The table below lists the volumes per atom of 7 crystals that contain bismuth, calculated with PBE in VASP 6.6.1. Mean atomic masses are listed for reference. They follow from the formulas rather than from the calculations. These results say nothing about whether each crystal can be made, and some of the structures exist only on paper.

| crystal | structure | volume per atom (Å³) | mean atomic mass (u) |
|---|---|---|---|
| KTl2Bi | Heusler | 34.155 | 164.21 |
| SnBi | R-3m | 30.250 | 163.84 |
| Bi8Te3Se3 | C2/m | 33.966 | 163.68 |
| GaInBiAs | P3m1 | 31.589 | 117.11 |
| Nb2BiSbS4 | P-3m1 | 21.613 | 80.60 |
| AlGaBi2O6 | R-3 | 11.798 | 61.07 |
| Mg14SiBi | Amm2 | 22.730 | 36.08 |

There is a broad tendency for the volume per atom to follow the mean atomic mass, so that a higher mean atomic mass mostly comes with a larger volume per atom. Among the crystals that break the pattern are SnBi and Bi8Te3Se3, where a higher mean atomic mass for SnBi (163.84 u against 163.68 u) goes with a smaller volume per atom (30.250 Å³ against 33.966 Å³). At 34.155 Å³, the volume per atom of KTl2Bi is the largest listed, whereas that of AlGaBi2O6, at 11.798 Å³, is the smallest.